### Calculated entropy at 298 K and elastic constant C13 for a set of crystals that contain indium

This table gives calculated values of the entropy at 298 K and elastic constant C13 for 19 crystals that contain indium. The calculations used PBEsol and were carried out in VASP 6.6.1.

<table>
<tr><th>crystal</th><th>structure</th><th>entropy at 298 K (J/(K·mol of atoms))</th><th>C13 (GPa)</th></tr>
<tr><td>Ga2InSbAs2</td><td>I-4m2</td><td>37.3</td><td>43</td></tr>
<tr><td>AlIn4P5</td><td>I-4m2</td><td>30.8</td><td>55</td></tr>
<tr><td>In2HgSe4</td><td>I-4</td><td>43.6</td><td>24</td></tr>
<tr><td>In2SbP</td><td>R3m</td><td>38.6</td><td>30</td></tr>
<tr><td>NaInS2</td><td>R-3m</td><td>32.2</td><td>26</td></tr>
<tr><td>GaInN2</td><td>R-3m</td><td>22.4</td><td>97</td></tr>
<tr><td>LiInO2</td><td>I4_1/amd</td><td>21.6</td><td>71</td></tr>
<tr><td>GaInAsP</td><td>R3m</td><td>32.5</td><td>36</td></tr>
<tr><td>GaIn2Sb3</td><td>I-4m2</td><td>42.7</td><td>35</td></tr>
<tr><td>Al2InAsP2</td><td>I-4m2</td><td>27.0</td><td>58</td></tr>
<tr><td>Al2InP2N</td><td>I-4m2</td><td>22.5</td><td>77</td></tr>
<tr><td>Ga2InP3</td><td>P3m1</td><td>28.6</td><td>40</td></tr>
<tr><td>AlIn3P4</td><td>I-42m</td><td>29.7</td><td>56</td></tr>
<tr><td>GaInN2</td><td>I-42d</td><td>19.8</td><td>131</td></tr>
<tr><td>InAgS2</td><td>I-42d</td><td>37.6</td><td>57</td></tr>
<tr><td>Sc2GaInN4</td><td>R-3m</td><td>19.3</td><td>104</td></tr>
<tr><td>InBSbN</td><td>R3m</td><td>23.5</td><td>42</td></tr>
<tr><td>In2SbAs</td><td>P3m1</td><td>42.3</td><td>26</td></tr>
<tr><td>AlIn3As4</td><td>I-42m</td><td>36.5</td><td>47</td></tr>
</table>

Of all the entries, GaInN2 (I-42d) shows the highest elastic constant C13 (131 GPa), while In2HgSe4 shows the lowest elastic constant C13 (24 GPa). In general, the elastic constant C13 tends to be lower where the entropy at 298 K is higher. One deviation concerns InAgS2 and Ga2InP3. The entropy at 298 K is higher for InAgS2, at 37.6 J/(K·mol of atoms) against 28.6 J/(K·mol of atoms), but the elastic constant C13 of InAgS2, 57 GPa, is higher than that of Ga2InP3, 40 GPa. Taken as a group, the 5 crystals that contain nitrogen reach a mean elastic constant C13 of 90 GPa. The mean for the rest of the table is 43 GPa.